Crystals of space group Pm that contain indium: formation energy, density and mean nearest-neighbour distance

Using UPET 0.3.1 with PET-OMat-S, we obtained the formation energy, density and mean nearest-neighbour distance of 6 crystals of space group Pm that contain indium, listed in the table below.

```
crystal     formation energy (eV/atom)  density (g/cm³)  mean nearest-neighbour distance (Å)
GaIn5P6                        -0.2509             4.51                                2.512
Al4Ga3In                        0.0850             4.73                                2.841
GaIn3As3P                      -0.2488             5.09                                2.554
GaIn5As6                       -0.2404             5.28                                2.616
GaIn5Sb6                       -0.1098             5.37                                2.813
Sc3GaIn2N6                     -0.8514             6.08                                2.217
```

At the top of the mean nearest-neighbour distance range stands Al4Ga3In with 2.841 Å. At the bottom stands Sc3GaIn2N6 with 2.217 Å. Ordering the crystals by mean nearest-neighbour distance and by formation energy gives identical sequences. The series GaIn5P6 2.512 Å, GaIn5As6 2.616 Å, GaIn5Sb6 2.813 Å replaces one element by the next heavier one in its group. The mean nearest-neighbour distance grows each time.